What follows is a table of electron affinity and surface energy for 14 films that contain fluorine, computed with PBEsol in Quantum ESPRESSO.

| crystal | crystal structure | film | electron affinity (eV) | surface energy (J/m²) |
|---|---|---|---|---|
| GaF3(10-10) | R-3c | 4.3 Å | 5.6 | 0.429 |
| BaNiF4(010) | Cmc2_1 | 14.4 Å | 5.1 | 0.302 |
| LiVF4(110) | I4_1/a | 3.4 Å | 4.9 | 0.060 |
| ZnCdNF(11-20) | P3m1 | 6.8 Å | 4.8 | 0.649 |
| KGaF4(100) | I-4m2 | 14.9 Å | 3.9 | 0.005 |
| LiSbBr2F2(100) | Pmn2_1 | 5.9 Å | 3.8 | 0.211 |
| CaCdF4(100) | C2/m | 18.7 Å | 3.8 | 0.402 |
| ZrSiN2F2(010) | Fdd2 | 9.8 Å | 3.3 | 0.954 |
| Al4N3F3(100) | C2 | 8.1 Å | 3.3 | 1.850 |
| SrZnNF(100) | P4/nmm | 5.5 Å | 2.8 | 0.826 |
| Sn2IF3(110) | Cmcm | 12.2 Å | 2.7 | 0.174 |
| Li2ZrF6(10-10) | P-31m | 17.2 Å | 2.0 | 0.279 |
| Li2HfF6(10-10) | P-31m | 8.6 Å | 1.2 | 0.283 |
| Ba2HF3(11-20) | R3m | 6.6 Å | 0.8 | 0.449 |

Of the crystals in the table, GaF3(10-10) has the largest electron affinity (5.6 eV) and Ba2HF3(11-20) the smallest electron affinity (0.8 eV). Knowing the electron affinity of a crystal here tells you little about its surface energy.